# Notes on crystals of space group R-3m that contain silicon: density and volume per atom

We consider 14 crystals of space group R-3m that contain silicon. Their density and volume per atom were computed in the unnamed plane-wave code at the PBEsol level and are listed below.

\begin{tabular}{lrr}
\hline
crystal & density (g/cm³) & volume per atom (Å³) \\
\hline
Si4Ge & 3.0 & 20.52 \\
Si3Ge2 & 3.6 & 21.03 \\
YSi2 & 3.9 & 20.39 \\
TiNiSi4 & 4.2 & 14.44 \\
NiCuSi4 & 4.7 & 13.83 \\
FeCuSi4 & 4.8 & 13.28 \\
NiPdSi4 & 5.3 & 14.47 \\
CoNi2IrSi8 & 6.1 & 13.41 \\
Nb2SiC & 6.7 & 13.92 \\
Co3Ir2Si10 & 6.9 & 13.55 \\
NiIrSi4 & 7.1 & 14.17 \\
LuSiO & 7.6 & 15.91 \\
Mn2GaCo4Si & 8.4 & 10.94 \\
W2SiC & 13.4 & 12.61 \\
\hline
\end{tabular}

Of all entries, W2SiC has the highest density (13.4 g/cm³). At the other end stands Si4Ge, with 3.0 g/cm³. The volume per atom and the density tend to move in opposite directions. Where the volume per atom is larger, the density is mostly lower. Not every pair follows this. LuSiO has a volume per atom of 15.91 Å³, and FeCuSi4 one of 13.28 Å³. The density of LuSiO is higher, however, at 7.6 g/cm³ compared with 4.8 g/cm³. The atoms of LuSiO take up more room than those of FeCuSi4. Even so, LuSiO is denser. Its atoms are heavier on average, with 73.02 u against 38.62 u. This fully accounts for the difference.